For this exercise, the lattice parameter a, band gap, minimum optical phonon frequency and isotopically pure lattice thermal conductivity at 300 K of 15 crystals of space group Imm2 were calculated with r2SCAN, using the unnamed plane-wave code, and collected in the table below.

```
crystal     a (Å)  band gap (eV)  min. optical phonon at Γ (cm⁻¹)  lattice thermal conductivity at 300 K, single isotopes (W/(m K))
In3Sb2As   4.5393           0.00                               43                                                              12.2
Cu2SnTe3   4.3623           0.00                               48                                                               7.8
CuSi2P3    3.6835           0.00                               97                                                              30.2
In5As4P    4.2931           0.24                               47                                                              24.5
Ga5SbAs4   4.0777           0.52                               58                                                              24.5
AlGaInSb3  4.4416           0.58                               47                                                              16.6
BeHg2S3    3.8416           0.90                               23                                                               1.5
MgHg2S3    4.1439           0.94                               25                                                               1.3
AlGaInAs3  4.1025           0.97                               62                                                              21.6
Al3Sb2P    4.2034           1.17                               72                                                              39.0
Zn3Te2Se   4.2256           1.59                               57                                                              12.1
Zn3TeSeS   4.0618           1.61                               59                                                              12.6
Al5As4P    3.9867           1.77                               82                                                              51.9
AlGaInP3   3.9579           1.83                               79                                                              35.1
Al2Se2S    3.8311           2.75                               95                                                              13.6
```

The highest isotopically pure lattice thermal conductivity at 300 K in the table belonged to Al5As4P, at 51.9 W/(m K), while MgHg2S3 had the lowest isotopically pure lattice thermal conductivity at 300 K, at 1.3 W/(m K). As a rule, though not without exceptions, the crystals with the higher isotopically pure lattice thermal conductivity at 300 K were also those with the higher minimum optical phonon frequency. For In5As4P compared with Zn3TeSeS, the tendency was reversed. The isotopically pure lattice thermal conductivity at 300 K was 24.5 W/(m K) against 12.6 W/(m K), while the minimum optical phonon frequency was 47 cm⁻¹ against 59 cm⁻¹, so In5As4P had the higher isotopically pure lattice thermal conductivity at 300 K and still the lower minimum optical phonon frequency. Another departure appeared when Ga5SbAs4 was compared with Al2Se2S. Although Ga5SbAs4 had a higher isotopically pure lattice thermal conductivity at 300 K (24.5 W/(m K) versus 13.6 W/(m K)), the minimum optical phonon frequency we obtained for it, 58 cm⁻¹, was lower than that of Al2Se2S, which was 95 cm⁻¹. For the 5 entries that contain phosphorus, the mean isotopically pure lattice thermal conductivity at 300 K came to 36.1 W/(m K), whereas the other entries gave 12.4 W/(m K). The series AlGaInP3 35.1 W/(m K), AlGaInAs3 21.6 W/(m K), AlGaInSb3 16.6 W/(m K) replaced a single element by the next one down its group, and each replacement lowered the isotopically pure lattice thermal conductivity at 300 K.